The table below lists the minimum direct gaps of 6 crystals that contain zirconium, calculated at the optB88-vdW level with SIESTA. Structural relaxation preceded these calculations and was done with PBE+D3(BJ). The column of mean atomic masses is derived from the formulas and is not a result of the calculations.

| crystal | minimum direct gap (eV) | mean atomic mass (u) |
|---|---|---|
| ZrSeS (P3m1) | 1.2 | 67 |
| ZrHfCl8 (P-1) | 3.5 | 55 |
| Zr3HfS8 (P-3m1) | 0.8 | 59 |
| ZrSn4Se2S8 (P3m1) | 1.1 | 65 |
| ZrHfSe2S2 (P3m1) | 1.2 | 82 |
| ZrHfSnS6 (P3m1) | 1.4 | 65 |

Of all entries, ZrHfCl8 shows the largest minimum direct gap, 3.5 eV, and Zr3HfS8 the smallest, 0.8 eV. No systematic connection between the minimum direct gap and the mean atomic mass is apparent in these data.